# Values of lattice parameter a, Fermi velocity and maximum zone-centre phonon frequency without LO shift for crystals of the NiAs type

Below are 17 crystals of the NiAs type with their lattice parameter a, Fermi velocity and maximum zone-centre phonon frequency without LO shift. All values were calculated with PBEsol using CP2K 2026.2.

| crystal | a (Å) | mean Fermi velocity (×10⁵ m/s) | max. phonon at Γ, no LO shift (cm⁻¹) |
|---|---|---|---|
| RhPb | 4.1636 | 6.81 | 160 |
| PdTe | 4.2027 | 5.87 | 177 |
| RhSn | 4.0083 | 6.97 | 187 |
| PdSe | 3.8591 | 4.86 | 190 |
| PdBi | 4.3335 | 8.13 | 192 |
| NbTe | 3.6386 | 4.47 | 206 |
| PdSn | 4.1493 | 8.68 | 215 |
| CoSn | 3.9368 | 2.45 | 215 |
| TiBi | 4.2055 | 2.29 | 222 |
| PdS | 3.6061 | 3.79 | 225 |
| NiSn | 4.0021 | 6.90 | 230 |
| ScTe | 4.0648 | 3.57 | 232 |
| NbSe | 3.3916 | 5.00 | 240 |
| TiSn | 3.8762 | 2.72 | 264 |
| TaS | 3.2235 | 6.28 | 391 |
| VS | 3.1278 | 3.83 | 410 |
| VN | 2.7217 | 2.76 | 630 |

The lattice parameter a and the maximum zone-centre phonon frequency without LO shift mostly move in opposite directions, so a larger lattice parameter a usually means a lower maximum zone-centre phonon frequency without LO shift. Not every pair fits. The lattice parameter a of ScTe is larger than that of NbTe (4.0648 Å against 3.6386 Å), and still the maximum zone-centre phonon frequency without LO shift of ScTe is higher (232 cm⁻¹ against 206 cm⁻¹). A further case is TiBi compared with RhSn. With 4.2055 Å against 4.0083 Å, the lattice parameter a of TiBi is larger, yet its maximum zone-centre phonon frequency without LO shift is higher: 222 cm⁻¹ for TiBi and 187 cm⁻¹ for RhSn. The series PdS 225 cm⁻¹, PdSe 190 cm⁻¹, PdTe 177 cm⁻¹ swaps one element for the next one down its group, and each time the maximum zone-centre phonon frequency without LO shift goes down. The maximum zone-centre phonon frequency without LO shift ranges from 160 cm⁻¹ for RhPb up to 630 cm⁻¹ for VN.